# Point defects in crystals that contain oxygen: change in volume per atom and distance to the site's neighbours

We consider 12 point defects in crystals that contain oxygen. Their change in volume per atom and distance to the site's neighbours were calculated with LAMMPS at the rigid-ion Morse level and are listed below.

| crystal | crystal structure | defect | change in volume (%) | mean distance to neighbours (Å) |
|---|---|---|---|---|
| Li2GeO3 | Cmc2_1 | Si-doped, cell of 36 atoms | -1.5 | 1.614 |
| TiSi2O6 | C222 | Sn-doped, cell of 36 atoms | 1.7 | 1.911 |
| ZnO | wurtzite | Ca-doped, cell of 36 atoms | 2.6 | 2.219 |
| Mg3ZnGe2O8 | R-3m | Si-doped, cell of 28 atoms | -1.6 | 1.635 |
| ZrTiO4 | I-4m2 | Si-doped, cell of 30 atoms | -1.9 | 1.888 |
| MgO | rock salt | Ca-doped, cell of 54 atoms | 1.8 | 2.240 |
| Cr2CoO4 | spinel | Mg-doped, cell of 28 atoms | 0.1 | 1.979 |
| Mg2Sn3O8 | P6_3mc | Zn-doped, cell of 26 atoms | -0.3 | 2.029 |
| MgZn5O6 | R3 | Mn-doped, cell of 24 atoms | 1.4 | 2.065 |
| BaTiO3 | Cmm2 | Zr-doped, +3% biaxial strain in the (110) plane, cell of 30 atoms | 1.1 | 2.110 |
| MgZnO2 | I-42d | Mn-doped, +0.75% biaxial strain in the (001) plane, cell of 32 atoms | 0.9 | 2.057 |
| Mg2GeSnO6 | R3 | Si-doped, cell of 40 atoms | -0.8 | 1.856 |

The largest distance to the site's neighbours is found for Ca-doped MgO and the smallest for Si-doped Li2GeO3. In general, a larger change in volume per atom goes together with a larger distance to the site's neighbours. Not every pair follows this pattern. For Sn-doped TiSi2O6 the change in volume per atom is 1.7 % and for Mn-doped MgZnO2 it is 0.9 %, so Sn-doped TiSi2O6 has the larger change in volume per atom, yet the distance to the site's neighbours of Sn-doped TiSi2O6, 1.911 Å, is smaller than the 2.057 Å of Mn-doped MgZnO2. Separating the 3 crystals that contain germanium from the others gives mean distances to the site's neighbours of 1.702 Å and 2.055 Å, respectively.